Calculated density and density of states near the Fermi level are given for 15 crystals that contain indium. The calculations used LDA and were run in VASP. Measured volumes are usually slightly larger than those from LDA. The calculated densities are therefore slightly high.

```
crystal,structure,density (g/cm³),DOS within 0.2 eV of the Fermi level (states/eV per atom)
InBP2,R3m,4.445,0.10
Al5In2,C2/m,4.564,0.40
MgInGe,half-Heusler,5.051,0.59
Al2InBSb4,R3m,5.096,0.07
Sc3InN,Pm-3m,5.231,0.44
GaInSbP,P3m1,5.341,0.20
AlIn2AsP2,P-3m1,5.674,0.43
BaInH3,cubic perovskite,5.756,0.40
In4Sb2AsN,R3m,6.081,0.22
Y3Ga3In2,P-6m2,6.356,0.89
Ti2InC,P6_3/mmc,6.454,0.31
InNi2Sb,Pmn2_1,9.395,0.36
InNi2Au,F-43m,12.672,0.59
InAgAu3,P3m1,14.012,0.32
ZnIn2AgPt4,P4/mmm,15.662,0.23
```

The highest density of states near the Fermi level in the table belongs to Y3Ga3In2 (0.89 states/eV per atom), the lowest to Al2InBSb4 (0.07 states/eV per atom). In these data the density is not a useful indicator of the density of states near the Fermi level. MgInGe (density 5.051 g/cm³) and Al2InBSb4 (density 5.096 g/cm³) are nearly matched in density. Their densities of states near the Fermi level, 0.59 states/eV per atom and 0.07 states/eV per atom, are not.